### Summary of minimum direct gaps for crystals that contain sulfur

For 9 crystals that contain sulfur, the minimum direct gaps were calculated with B3LYP in PySCF 2.15.1. The results are given in the following table. The calculations were performed on structures that had been relaxed beforehand with rev-vdW-DF2. Unlike the other columns, the mean atomic mass derives from the chemical formula alone.

```
crystal    structure  minimum direct gap (eV)  mean atomic mass (u)
Pb2SeS          R-3m                    1.458                131.36
Ge4Se3S           Pm                    2.031                 69.94
PbS        rock salt                    1.568                119.63
Ge4Te2SeS         Pm                    1.466                 82.09
MoS2        P6_3/mmc                    2.704                 53.36
Pb4Se3S         Pmm2                    1.440                137.22
HfSeS           P3m1                    2.810                 96.51
PtSnS4          P3m1                    2.620                 73.67
WMoSe3S         P3m1                    1.814                 91.46
```

The minimum direct gap ranges from 1.440 eV for Pb4Se3S to 2.810 eV for HfSeS. The data indicate that mean atomic mass and minimum direct gap tend to move in opposite directions. A higher mean atomic mass is mostly accompanied by a smaller minimum direct gap. One exception is HfSeS, compared with Ge4Se3S. Although the mean atomic mass of HfSeS is higher (96.51 u against 69.94 u), its minimum direct gap (2.810 eV) is larger than that of Ge4Se3S (2.031 eV). The 3 crystals that contain lead have a mean minimum direct gap of 1.489 eV, compared with 2.241 eV for the remaining crystals.